# Calculated values of densities of states near the Fermi level for crystals of four elements

The following table reports calculated densities of states near the Fermi level for 7 crystals of four elements, obtained with rev-vdW-DF2 in VASP. The geometries underlying these results were relaxed with PBEsol in a preceding step. Unlike the other columns, the mean atomic mass does not result from the calculations and is obtained from the formula alone.

| crystal | structure | mean atomic mass (u) | DOS within 0.2 eV of the Fermi level (states/eV per atom) |
|---|---|---|---|
| Si3Ge4Sn2C | R3m | 62.42 | 0.13 |
| SrCaTa2O6 | Amm2 | 58.56 | 0.25 |
| CoAuSiGe | Pmn2_1 | 89.15 | 0.38 |
| Hf2TiTaSi4 | Pm | 87.27 | 0.42 |
| Ba2CaReS6 | I4/m | 69.33 | 0.50 |
| BaGa2CdPd | P4/nmm | 99.12 | 0.65 |
| CeNi2B2C | I4/mmm | 48.52 | 1.00 |

Among the crystals considered, CeNi2B2C has the highest density of states near the Fermi level (1.00 states/eV per atom), whereas Si3Ge4Sn2C has the lowest density of states near the Fermi level (0.13 states/eV per atom). We find no evident connection between the density of states near the Fermi level and the mean atomic mass for this set of crystals. For the 3 crystals that contain silicon, we obtain a mean density of states near the Fermi level of 0.31 states/eV per atom, while the rest average 0.60 states/eV per atom.